This section reports calculated mean nearest-neighbour distance and density of states near the Fermi level for 16 films that contain titanium. All values come from PBE calculations carried out in VASP.

```
crystal	crystal structure	film	mean nearest-neighbour distance (Å)	DOS within 0.2 eV of the Fermi level (states/eV per atom)
TiWO4(001)	P2/c	7.3 Å	1.901	0.409
TiAlC2(10-10)	R-3m	3.6 Å	1.948	0.421
ZrTiN2(100)	Pmmn	4.6 Å	2.021	0.528
TiMoC(100)	I-4m2	4.3 Å	2.062	0.717
Ti6CN5(100)	C2/m	4.5 Å	2.067	0.409
HfTiCN(110)	P4/mmm	4.5 Å	2.141	0.324
ZrHfTiN3(010)	Imm2	4.5 Å	2.172	0.522
Zr2TiN3(001)	I4/mmm	13.5 Å	2.176	0.377
TiCoSi(001)	Pnma	6.9 Å	2.360	1.167
TiTaS2(100)	Imm2	6.6 Å	2.432	1.054
TiSi2(010)	–	10 Å, Si at the surface	2.523	0.543
TiNbSi2(010)	Immm	4.5 Å	2.592	0.603
TiNbMo2(001)	–	10 Å, Nb at the surface	2.619	1.172
TiOs(110)	CsCl type	13.0 Å	2.630	0.614
TiMo(010)	–	12 Å, Ti at the surface	2.679	1.234
Ti4Ag(10-10)	–	13 Å, Ag at the surface	2.840	1.030
```

The density of states near the Fermi level and the mean nearest-neighbour distance broadly rise together: entries whose density of states near the Fermi level is higher mostly have a mean nearest-neighbour distance that is larger too. ZrTiN2(100) and Zr2TiN3(001) illustrate an exception: the density of states near the Fermi level of ZrTiN2(100) (0.528 states/eV per atom) is higher than that of Zr2TiN3(001) (0.377 states/eV per atom), but the mean nearest-neighbour distance of ZrTiN2(100) (2.021 Å) is smaller than that of Zr2TiN3(001) (2.176 Å). Another exception is found in TiAlC2(10-10) and HfTiCN(110). Although TiAlC2(10-10) has the higher density of states near the Fermi level, at 0.421 states/eV per atom compared with 0.324 states/eV per atom, its mean nearest-neighbour distance is smaller, being 1.948 Å against 2.141 Å for HfTiCN(110). The largest mean nearest-neighbour distance in the table belongs to Ti4Ag(10-10) (2.840 Å). The smallest mean nearest-neighbour distance belongs to TiWO4(001) (1.901 Å).